# Films that contain phosphorus: calculated minimum direct gap, ionisation energy and electron affinity

Calculated values of minimum direct gap, ionisation energy and electron affinity are reported here for 8 films that contain phosphorus. They were obtained with VASP 6.6.1 at the HSE06 level. Structural relaxation had been carried out with r2SCAN before the present calculations.

| crystal | crystal structure | film | minimum direct gap (eV) | ionisation energy (eV) | electron affinity (eV) |
|---|---|---|---|---|---|
| In3SbAsP(100) | Imm2 | 6.5 Å | 1.254 | 5.1 | 4.265 |
| AlTlAsP(11-20) | P3m1 | 6.2 Å | 1.489 | 5.6 | 4.508 |
| B3AsP2(11-20) | P3m1 | 6.5 Å | 1.542 | 6.1 | 4.758 |
| Al2In2P3N(11-20) | P3m1 | 9.6 Å | 1.565 | 5.7 | 4.108 |
| In3As2P(100) | I-4m2 | 8.5 Å | 1.617 | 5.4 | 3.759 |
| B3P2N(100) | Imm2 | 7.5 Å | 2.164 | 6.1 | 4.305 |
| ZnIn4P4S(11-20) | R3m | 4.1 Å | 2.557 | 5.9 | 3.397 |
| CuPN2(110) | I-42d | 9.3 Å | 3.200 | 6.6 | 3.579 |

Across the table, the ionisation energy is highest for CuPN2(110) (6.6 eV) and lowest for In3SbAsP(100) (5.1 eV). Crystals with a higher ionisation energy generally also have a larger minimum direct gap, although the trend is not without exceptions. B3AsP2(11-20) and In3As2P(100) provide a counterexample. The ionisation energy of B3AsP2(11-20) is higher (6.1 eV against 5.4 eV), but the minimum direct gap of B3AsP2(11-20) is smaller (1.542 eV against 1.617 eV).